Calculated outward shift of the neighbours and maximum shift of a host atom of point defects in crystals that contain gallium

This entry collects outward shift of the neighbours and maximum shift of a host atom for 8 point defects in crystals that contain gallium. The values come from PBEsol calculations carried out in VASP.

```
crystal      crystal structure                                               defect  mean outward shift of neighbours (Å)  max. shift of a host atom (Å)
Al2GaN3                     Cm            N vacancy (site 4 of 6), cell of 23 atoms                                 −0.02                          0.030
AlGa5N6                     Cm    Al-on-Ga antisite (site 1 of 5), cell of 36 atoms                                 −0.05                          0.050
GaInN2                    P3m1           In vacancy (site 1 of 2), cell of 31 atoms                                  0.09                          0.095
SrAlGa                   P-6m2                         Sr vacancy, cell of 23 atoms                                 −0.01                          0.105
GaIn5Sb3As3                 Pm    As-on-Sb antisite (site 1 of 3), cell of 24 atoms                                 −0.12                          0.144
Al2GaSb3                  P3m1           Al vacancy (site 3 of 4), cell of 35 atoms                                 −0.37                          0.401
Al5Ga3As5N3                 Cm     N-on-As antisite (site 3 of 5), cell of 32 atoms                                 −0.37                          0.429
Ga3In3As5P                Pmm2  In vacancy (next to 2 As and 2 P), cell of 23 atoms                                 −0.38                          0.578
```

As a rule, though not always, a larger outward shift of the neighbours comes with a smaller maximum shift of a host atom. The In vacancy in GaInN2 does not follow this pattern: its outward shift of the neighbours is larger than that of the N vacancy in Al2GaN3 (0.09 Å against −0.02 Å), yet its maximum shift of a host atom is larger (0.095 Å against 0.030 Å).